### Point defects in crystals that contain aluminium: substitution energy, distance to the site's neighbours and change in volume per atom

The table lists the substitution energy, distance to the site's neighbours and change in volume per atom of 8 point defects in crystals that contain aluminium, calculated with PET-OMAD-S in UPET 0.3.1.

```
crystal       crystal structure                                                                 defect  substitution energy (eV)  mean distance to neighbours (Å)  change in volume (%)
Al3Ni                      Pmmm                                             Ga-doped, cell of 32 atoms                     0.025                             2.73                   0.0
Sc2AlN3                    Immm                                             Ca-doped, cell of 30 atoms                     3.252                             2.31                   2.0
InAlSb2                     R3m                                             Sn-doped, cell of 28 atoms                     0.778                             2.69                   0.1
AlCuTe2                   I-42d                                             Cd-doped, cell of 32 atoms                     0.338                             2.77                   0.9
TaAl3                      Cmmm                                              W-doped, cell of 36 atoms                     0.617                             2.81                  −0.7
Zr4AlCdC2                 P-6m2  Sn-doped, −0.75% biaxial strain in the (0001) plane, cell of 32 atoms                    −0.853                             3.17                   0.3
AlP                 zinc blende                                             Zn-doped, cell of 32 atoms                     1.260                             2.35                  −0.1
Al2GaInSbAs3                 Pm                                             Si-doped, cell of 32 atoms                     0.527                             2.46                  −1.7
```

Ca-doped Sc2AlN3 has the highest substitution energy in the table (3.252 eV), and Sn-doped Zr4AlCdC2 has the lowest substitution energy (−0.853 eV). Crystals with a larger distance to the site's neighbours tend to have a lower substitution energy. W-doped TaAl3 deviates from this trend: its distance to the site's neighbours (2.81 Å) exceeds that of Ga-doped Al3Ni (2.73 Å), yet its substitution energy (0.617 eV) is higher than that of Ga-doped Al3Ni (0.025 eV). Defects are treated in the neutral charge state. Formation energies are given relative to the pure elements as reservoirs.